This table contains calculated effective electron mass and band gap for 12 crystals that contain arsenic. Method: PBEsol. Program: VASP. The calculations used structures previously relaxed with PBE. Mean atomic masses are taken from the formulas, not from the calculations.

| crystal | electron mass (mₑ) | band gap (eV) | mean atomic mass (u) |
|---|---|---|---|
| Al2AsPO8 (I-4) | 0.76 | 4.4 | 24 |
| VBi2AsO8 (I-4) | 2.30 | 2.4 | 56 |
| K4Na2Al2AsP3 (Cm) | 0.19 | 1.3 | 35 |
| Al4AsP3 (Amm2) | 0.30 | 1.2 | 34 |
| Al5AsP4 (R3m) | 0.32 | 1.2 | 33 |
| Cs2AgAsCl6 (Fm-3m) | 0.33 | 1.2 | 66 |
| Al5GaInAs6P (Cm) | 0.08 | 1.1 | 57 |
| Al4In2As5P (Cm) | 0.07 | 1.0 | 62 |
| Al3Ga2As5 (R3m) | 0.06 | 0.8 | 60 |
| Zr2Fe2AsI (R3m) | 0.41 | 0.5 | 83 |
| Mg4Cu4AsP3 (P-43m) | 0.07 | 0.5 | 43 |
| Ga7Sb3AsP3 (R3) | 0.03 | 0.4 | 73 |

Of all entries, VBi2AsO8 has the largest effective electron mass, 2.30 mₑ, and Ga7Sb3AsP3 the smallest effective electron mass, 0.03 mₑ. The table shows a tendency for the effective electron mass to be larger in crystals whose band gap is larger. The tendency does not hold in every case. Compare K4Na2Al2AsP3 and Zr2Fe2AsI: the former has the larger band gap (1.3 eV against 0.5 eV), but its effective electron mass is smaller (0.19 mₑ against 0.41 mₑ). Band gaps calculated with PBEsol are usually smaller than measured ones.